## Computed formation energy and lattice parameter a across crystals of space group P6_3cm

Below are 8 crystals of space group P6_3cm with their formation energy and lattice parameter a. All values were calculated with PBE using VASP.

| crystal | formation energy (eV/atom) | a (Å) |
|---|---|---|
| Y2InFe | -0.131 | 8.111 |
| Mg8Fe3Sn | 0.192 | 7.905 |
| Dy2AlFe | -0.165 | 7.673 |
| Mg2MnNi | 0.037 | 7.650 |
| Sc2ZnNi | -0.340 | 7.335 |
| Li8CoS6 | -1.025 | 6.794 |
| Li8RhO6 | -1.603 | 5.609 |
| Li8CoO6 | -1.719 | 5.530 |

On the whole, the formation energy rises with the lattice parameter a. For Y2InFe and Mg8Fe3Sn the order is different: Y2InFe has the larger lattice parameter a (8.111 Å versus 7.905 Å), while its formation energy (-0.131 eV/atom) is lower than that of Mg8Fe3Sn (0.192 eV/atom). Crystals that contain lithium (3 in the table) average -1.449 eV/atom in formation energy, and the rest -0.081 eV/atom. The highest formation energy belongs to Mg8Fe3Sn and the lowest formation energy to Li8CoO6.